Values of density, volume per atom and density of states near the Fermi level for crystals that contain silver

The table lists the density, volume per atom and density of states near the Fermi level of 8 crystals that contain silver, calculated with PBEsol in VASP.

```
crystal	structure	density (g/cm³)	volume per atom (Å³)	DOS within 0.2 eV of the Fermi level (states/eV per atom)
Ag2HgSn	F-43m	10.98	20.227	0.405
Ti4Ag3Ir	P4/mmm	9.07	16.195	1.294
Al2CuAg	P4mm	6.30	14.858	0.370
AlCu4Ag3	Pmm2	9.10	13.789	0.278
GaAgSeO	Pm	6.19	18.291	0.186
Cu4AgS4	P-3m1	5.53	16.360	0.245
MgAgPdSn	F-43m	8.48	17.492	0.259
Ag3Au	P6_3/mmc	12.91	16.740	0.306
```

No crystal in the table exceeds Ag2HgSn in volume per atom (20.227 Å³), and none falls below AlCu4Ag3 (13.789 Å³). No trend linking volume per atom to density of states near the Fermi level is evident in the data. Similar volume per atom does not imply similar density of states near the Fermi level: Ti4Ag3Ir and Cu4AgS4 have values of volume per atom of 16.195 Å³ and 16.360 Å³, yet values of density of states near the Fermi level of 1.294 states/eV per atom and 0.245 states/eV per atom. For the 3 members that contain copper, the mean volume per atom is 15.002 Å³. For all other members it is 17.789 Å³.